### Formation energy, mean nearest-neighbour distance and band gap of crystals of space group C2/m that contain bromine

For 12 crystals of space group C2/m that contain bromine, the formation energy, mean nearest-neighbour distance and band gap given here were computed with rVV10, using the unnamed plane-wave code.

```
crystal     formation energy (eV/atom)  mean nearest-neighbour distance (Å)  band gap (eV)
TaBr3O                          -1.749                               2.3714            1.7
PaBr3O                          -2.376                               2.5540            1.6
MnZnBr2Cl2                      -1.130                               2.5596            1.4
MgMnBr2Cl2                      -1.525                               2.5985            1.4
NbBr3O                          -1.673                               2.3733            1.3
MnNiBr2Cl2                      -0.906                               2.5172            0.2
SiTeBr2                         -0.220                               2.5316            0.0
MnCoBr2Cl2                      -0.878                               2.5442            0.0
SiSeBr2                         -0.246                               2.3767            0.0
SiSBr2                          -0.290                               2.2786            0.0
CdFeBr4                         -0.877                               2.6913            0.0
SbBr3O                          -0.802                               2.4687            0.0
```

- Across these crystals, knowing the mean nearest-neighbour distance says little about the formation energy.
- Of the crystals in the table, CdFeBr4 has the largest mean nearest-neighbour distance, at 2.6913 Å, and SiSBr2 has the smallest, at 2.2786 Å.
- With a mean nearest-neighbour distance of 2.5540 Å for PaBr3O and 2.5596 Å for MnZnBr2Cl2, the two are close in this respect, whereas the formation energy is -2.376 eV/atom for PaBr3O and -1.130 eV/atom for MnZnBr2Cl2.